Table: net spin moments per atom of crystals of three elements

For 14 crystals of three elements, we calculated the net spin moments per atom with LDA, using Quantum ESPRESSO. The results are collected in the following table. For the geometry, we used structures that had already been relaxed with PBE. The mean atomic mass is taken from the formula of each crystal rather than from the calculations.

```
crystal,net moment per atom (μB),mean atomic mass (u)
Mn3O2F4 (Pmn2_1),1.444,30.3
MnNi6O8 (Fm-3m),0.005,35.7
ZnCuO2 (P-4m2),0.187,40.2
GaCuO2 (P3m1),0.012,41.3
TiIrO3 (R3c),0.000,57.6
CoRu3Si4 (Pm),0.038,59.3
MnZnNi2 (Pmmm),1.064,59.4
VWS4 (Cmmm),0.000,60.5
V3In3As8 (Pm),0.002,78.3
FeMo4Se8 (F-43m),0.250,82.4
FePt3B2 (Fmm2),0.420,110.5
FeAuTe2 (P-3m1),0.000,127.0
KFe2Hg9 (P6/mmm),0.458,163.0
CoIrW6 (Pm-3),0.109,169.3
```

The mean atomic mass is almost equal for MnZnNi2 (59.4 u) and VWS4 (60.5 u). Their net spin moment per atom differs clearly, with 1.064 μB against 0.000 μB. There is no clear connection between the mean atomic mass and the net spin moment per atom of these crystals.